Crystals that contain lead: mean nearest-neighbour distance and minimum optical phonon frequency

We calculated mean nearest-neighbour distance and minimum optical phonon frequency for 12 crystals that contain lead with SevenNet-0, running SevenNet 0.13.0. The values follow.

| crystal | structure | mean nearest-neighbour distance (Å) | min. optical phonon at Γ (cm⁻¹) |
|---|---|---|---|
| Na5Pb2O6 | P-31m | 2.188 | −130.15 |
| Rb2PbSeSO6 | R-3m | 1.986 | 25.81 |
| HfPbO3 | cubic perovskite | 2.250 | −117.24 |
| BaCa2PbO | P4/mmm | 2.766 | 25.43 |
| Ba2TiPbO6 | Fm-3m | 2.208 | 63.60 |
| Zn6SnPbO2 | Fm-3m | 2.366 | −209.22 |
| CdPb5S6 | C2/m | 2.849 | 11.26 |
| CaZr2PbO6 | Amm2 | 2.128 | 47.73 |
| PbTiO3 | cubic perovskite | 2.150 | −184.49 |
| PtPb3Te2Se2 | Pm | 2.784 | 21.29 |
| SmFe2Pb2 | I4/mmm | 2.674 | −50.93 |
| ThPb3 | Cu3Au type | 3.484 | 44.34 |

At the ends of the minimum optical phonon frequency range stand Zn6SnPbO2, with −209.22 cm⁻¹, and Ba2TiPbO6, with 63.60 cm⁻¹. Knowing the minimum optical phonon frequency of a crystal here says little about its mean nearest-neighbour distance. Rb2PbSeSO6 and BaCa2PbO have nearly the same minimum optical phonon frequency, 25.81 cm⁻¹ and 25.43 cm⁻¹, but clearly different mean nearest-neighbour distances, 1.986 Å and 2.766 Å. The table lists some phonon frequencies as negative. These are imaginary frequencies and show that this form of the structure is not stable.